### Calculated volume per atom and effective hole mass for a set of crystals that contain selenium

This screening covered 11 crystals that contain selenium. Their volume per atom and effective hole mass were computed with HSE06+D3 in VASP 6.6.1 and are collected in the table. The mean atomic mass is not a calculated result. It follows directly from the chemical formula.

| crystal | structure | mean atomic mass (u) | volume per atom (Å³) | hole mass (mₑ) |
|---|---|---|---|---|
| InSbSe | Pm | 105.2 | 34.03 | 0.9 |
| In4Sb4Se3S | Cm | 101.3 | 33.29 | 0.9 |
| In4Sb4SeS3 | Cm | 93.5 | 32.07 | 0.9 |
| SnSe2 | P6_3mc | 92.2 | 26.85 | 0.4 |
| SeCO | R3m | 35.7 | 25.63 | 2.8 |
| HfSe2 | CdI2 type | 112.1 | 25.53 | 0.3 |
| GaSe | P-6m2 | 74.3 | 25.03 | 0.4 |
| SiSe2 | CdI2 type | 62.0 | 21.60 | 0.3 |
| MoSe2 | R3m | 84.6 | 20.14 | 0.9 |
| H4SeCN2 | Pmc2_1 | 15.4 | 12.01 | 1.1 |
| H4SeC7 | Pbca | 13.9 | 11.88 | 1.7 |

Sorting the table by volume per atom shows the mean atomic mass mostly increasing along with it. In4Sb4SeS3 goes against the trend when set beside HfSe2. Its volume per atom is larger, 32.07 Å³ against 25.53 Å³, while its mean atomic mass is lower, 93.5 u against 112.1 u. H4SeC7 and InSbSe mark the lower and upper limits of the volume per atom, with 11.88 Å³ and 34.03 Å³ respectively. These results say nothing about whether each crystal can be made, and some of them exist only on paper.